Band gap and volume per atom in a set of crystals that contain tellurium

The table lists 11 crystals that contain tellurium. For each, it gives the band gap and volume per atom. All values were calculated with PBE+D3(BJ) in CP2K.

| crystal | structure | band gap (eV) | volume per atom (Å³) |
|---|---|---|---|
| ZnPbTe2 | P-4m2 | 0.23 | 36.94 |
| InTlTe5 | C2 | 0.29 | 34.36 |
| CaTe | rock salt | 1.46 | 31.04 |
| LaTe | rock salt | 0.00 | 33.13 |
| LaAlTe3 | I-4m2 | 0.00 | 36.36 |
| InSbTe2Se | R3m | 0.00 | 29.20 |
| Zn5TeSe4 | I-4m2 | 1.02 | 23.98 |
| GaAgTe2 | Aem2 | 0.00 | 30.79 |
| AlGaTeSe2 | R3m | 0.00 | 23.05 |
| TeO2 | P4_32_12 | 2.40 | 14.81 |
| Bi2Te3 | R-3m | 0.24 | 34.04 |

There is no clear trend between the band gap and the volume per atom. High and low values are mixed.

Keep in mind that PBE+D3(BJ) usually gives band gaps that are too small compared with measurement.